For 8 crystals that contain tellurium, the Poisson's ratio and longitudinal speed of sound have been calculated with LDA, using Quantum ESPRESSO. The results are collected in the table below.

| crystal | structure | Poisson's ratio | longitudinal speed of sound (km/s) |
|---|---|---|---|
| Cs2Te | antifluorite | 0.37 | 2.133 |
| HgTe | rock salt | 0.35 | 3.060 |
| Zn4TeSe2S | Amm2 | 0.31 | 4.470 |
| La4PTe3 | Pm-3m | 0.30 | 4.184 |
| PbTe | rock salt | 0.25 | 3.219 |
| LiSbTe2 | R-3m | 0.25 | 3.415 |
| Be2TeSe | P-4m2 | 0.23 | 5.293 |
| Be2TeS | P-4m2 | 0.22 | 5.963 |

Among all entries, the Poisson's ratio is highest for Cs2Te, with 0.37, and lowest for Be2TeS, with 0.22. On the whole, Poisson's ratio and longitudinal speed of sound move in opposite directions across the table, although individual crystals depart from this. One departure from the trend concerns Zn4TeSe2S and PbTe. With a Poisson's ratio of 0.31, Zn4TeSe2S lies above PbTe at 0.25, but its longitudinal speed of sound, 4.470 km/s, is higher than that of PbTe, 3.219 km/s.